We begin with a table of 8 crystals with the rock-salt structure that contain tellurium and their elastic constant C11, longitudinal speed of sound, shear modulus and lattice parameter a. The values come from calculations with PET-OMAD-S, carried out in UPET.

```
crystal  C11 (GPa)  longitudinal speed of sound (km/s)  shear modulus (GPa)   a (Å)
BaTe          72.9                               3.114                15.68  6.9446
InTe          77.7                               3.133                17.02  6.1471
PbTe         114.9                               2.816                19.82  6.4406
SrTe          80.7                               3.469                20.37  6.6073
SnTe         123.8                               3.313                21.71  6.2805
CaTe          95.4                               4.128                25.65  6.2916
MgTe         104.2                               4.372                30.86  5.9036
GeTe         152.6                               3.829                31.52  5.8987
```

There is a tendency in the table for the elastic constant C11 to be higher where the shear modulus is higher. An exception is CaTe. Its shear modulus (25.65 GPa) is higher than that of PbTe (19.82 GPa), while its elastic constant C11 (95.4 GPa) is lower than that of PbTe (114.9 GPa).